For 7 films that contain antimony, mean nearest-neighbour distance and surface energy as calculated with PBEsol using Quantum ESPRESSO 7.5.

| crystal | crystal structure | film | mean nearest-neighbour distance (Å) | surface energy (J/m²) |
|---|---|---|---|---|
| Bi3SbTe4Se2(010) | Cm | 4.3 Å | 2.738 | 0.3 |
| ZnNiSb(110) | half-Heusler | 4.1 Å | 2.400 | 1.1 |
| GaInSbN(11-20) | R3m | 5.8 Å | 2.134 | 0.5 |
| Ga5Sb2As2P(11-20) | R3m | 8.2 Å | 2.452 | 0.6 |
| La2Sb(100) | I4/mmm | 6.9 Å | 3.256 | 0.9 |
| GeSb2Te4(10-11) | R-3m | 7.3 Å | 2.821 | 0.3 |
| KSbO3(11-20) | R-3 | 10.8 Å | 2.100 | 0.7 |

Surface energy shows no clear dependence on mean nearest-neighbour distance among these crystals. Mean nearest-neighbour distance is largest for La2Sb(100) (3.256 Å) and smallest for KSbO3(11-20) (2.100 Å).